Computed density of states near the Fermi level and maximum shift of a host atom for a set of point defects in crystals that contain platinum

Here we look at 6 point defects in crystals that contain platinum. For each of them the table gives the density of states near the Fermi level and maximum shift of a host atom, calculated with r2SCAN in the unnamed code.

| crystal | crystal structure | defect | DOS within 0.4 eV of the Fermi level (states/eV per atom) | max. shift of a host atom (Å) |
|---|---|---|---|---|
| Pt | fcc | Pt interstitial, cell of 28 atoms | 1.310 | 0.39 |
| Pt8Si5Ge3 | Pm | Ge-on-Si antisite (site 2 of 4), cell of 32 atoms | 0.252 | 0.10 |
| Be12Pt | I4/mmm | Be vacancy (site 2 of 3), cell of 51 atoms | 0.139 | 0.09 |
| AuPtSn8 | C222 | Au-on-Sn antisite (site 2 of 2), cell of 30 atoms | 0.388 | 0.24 |
| Al4CuPt | R-3m | Pt-on-Al antisite (10-fold site), cell of 24 atoms | 0.341 | 0.12 |
| SrPt3P | P4/nmm | Ar interstitial, cell of 31 atoms | 0.315 | 0.65 |

The maximum shift of a host atom of the Ar interstitial in SrPt3P, 0.65 Å, is the largest in the table, while that of the Be vacancy in Be12Pt, 0.09 Å, is the smallest. If we compare the maximum shift of a host atom with the density of states near the Fermi level, we see a general tendency for a larger maximum shift of a host atom to come with a higher density of states near the Fermi level. We should not read too much into this tendency. For the Ar interstitial in SrPt3P the maximum shift of a host atom is 0.65 Å and for the Au-on-Sn antisite in AuPtSn8 it is 0.24 Å, so the Ar interstitial in SrPt3P has the larger maximum shift of a host atom. Its density of states near the Fermi level, however, is lower, at 0.315 states/eV per atom against 0.388 states/eV per atom.